Results for point defects in crystals that contain zinc: maximum atomic spin moment and maximum gap near the Fermi level

The following table gives calculated values for 7 point defects in crystals that contain zinc: the maximum atomic spin moment and maximum gap near the Fermi level, obtained with PBE in VASP.

| crystal | crystal structure | defect | max. spin moment of an atom (μB) | max. gap near the Fermi level (eV) |
|---|---|---|---|---|
| ZnCdSn2O6 | R3 | Sn vacancy (site 1 of 2), cell of 39 atoms | 0.43 | 0.850 |
| ZnSe | I-4m2 | 6.25% In, −1% biaxial strain in the (001) plane | 0.19 | 0.889 |
| MgZn2O3 | Cmc2_1 | 4.17% N | 0.43 | 1.057 |
| Mg3Zn2O5 | R-3m | Mg vacancy (site 2 of 2), cell of 39 atoms | 0.23 | 2.550 |
| ZnWO4 | P2/c | Nb-doped, cell of 24 atoms | 0.09 | 2.881 |
| HfZnFe2O6 | R3 | O vacancy (site 2 of 2), cell of 39 atoms | 3.72 | 0.510 |
| MgZnF4 | Cmmm | Li-doped, cell of 24 atoms | 0.10 | 5.462 |

Crystals with a larger maximum atomic spin moment tend to have a smaller maximum gap near the Fermi level, though not without exception. Compare MgZn2O3 with 4.17% N with ZnSe with 6.25% In: the maximum atomic spin moment is larger for MgZn2O3 with 4.17% N (0.43 μB) than for ZnSe with 6.25% In (0.19 μB), while the maximum gap near the Fermi level of MgZn2O3 with 4.17% N (1.057 eV) is larger than that of ZnSe with 6.25% In (0.889 eV). This is an exception to the tendency. The maximum atomic spin moment ranges from 0.09 μB for Nb-doped ZnWO4 to 3.72 μB for the O vacancy in HfZnFe2O6.